The table lists the band gap and effective electron mass of 15 crystals that contain caesium, all calculated with SCAN in GPAW.

| crystal | band gap (eV) | electron mass (mₑ) |
|---|---|---|
| Cs2SiF6 (Fm-3m) | 8.034 | 0.512 |
| Cs2LiBiBr6 (Fm-3m) | 3.132 | 0.508 |
| CsCdF3 (cubic perovskite) | 3.974 | 0.418 |
| CsF (rock salt) | 6.036 | 0.411 |
| CsTlI2 (P-3m1) | 3.134 | 0.407 |
| Cs2AgSbCl6 (Fm-3m) | 1.519 | 0.361 |
| CsRbCaZnBr6 (F-43m) | 3.328 | 0.349 |
| CsNaSe (half-Heusler) | 1.928 | 0.316 |
| Cs2PtC2 (P-3m1) | 1.299 | 0.313 |
| CsI (CsCl type) | 4.476 | 0.296 |
| Cs2AgBiBr6 (Fm-3m) | 1.417 | 0.286 |
| CsPbCl3 (cubic perovskite) | 2.264 | 0.269 |
| CsCdBr3 (cubic perovskite) | 1.343 | 0.186 |
| CsSnBr3 (cubic perovskite) | 0.668 | 0.127 |
| CsGeBr3 (cubic perovskite) | 0.667 | 0.117 |

Where the effective electron mass is larger, the band gap is usually larger too. Compare Cs2LiBiBr6 and CsI. Although the effective electron mass of Cs2LiBiBr6 is larger (0.508 mₑ against 0.296 mₑ), its band gap (3.132 eV) is smaller than the 4.476 eV of CsI.

Another exception is Cs2PtC2 compared with CsPbCl3. Although the effective electron mass of Cs2PtC2 is larger (0.313 mₑ versus 0.269 mₑ), its band gap (1.299 eV) is smaller than that of CsPbCl3 (2.264 eV). Of all entries, Cs2SiF6 shows the largest band gap and CsGeBr3 the smallest, with 8.034 eV and 0.667 eV respectively.